We calculated the substitution energy, density of states near the Fermi level and distance to the site's neighbours of 8 point defects in crystals that contain tungsten. The method was PBE+D3(BJ), and the program was VASP. The results are in the table.

```
crystal     crystal structure                      defect  substitution energy (eV)  DOS within 0.4 eV of the Fermi level (states/eV per atom)  mean distance to neighbours (Å)
W2SnS6                   P3m1  As-doped, cell of 36 atoms                      1.75                                                      0.136                             2.57
TaWSe2S2                P-6m2  Sc-doped, cell of 24 atoms                     −0.42                                                      0.292                             2.61
VWS4                    P-6m2  Cr-doped, cell of 24 atoms                      0.57                                                      0.305                             2.32
W3MoTe5Se3                 Pm  As-doped, cell of 24 atoms                      0.96                                                      0.321                             2.60
TaWS4                   P-6m2  Nb-doped, cell of 24 atoms                     −0.01                                                      0.335                             2.46
NbWS4                   P-6m2  Se-doped, cell of 24 atoms                      0.57                                                      0.360                             2.58
TaWSe4                  P-6m2   P-doped, cell of 24 atoms                      1.21                                                      0.472                             2.42
HfWTe2S2                P-6m2  As-doped, cell of 24 atoms                      0.72                                                      0.492                             2.54
```

We looked for a link between substitution energy and distance to the site's neighbours. The table showed none that was clear. Among the crystals that contain tantalum, 3 in all, the substitution energy averaged 0.26 eV. The remaining crystals averaged 0.91 eV.

All defects were neutral. Atoms were exchanged with the pure elements to get the energies.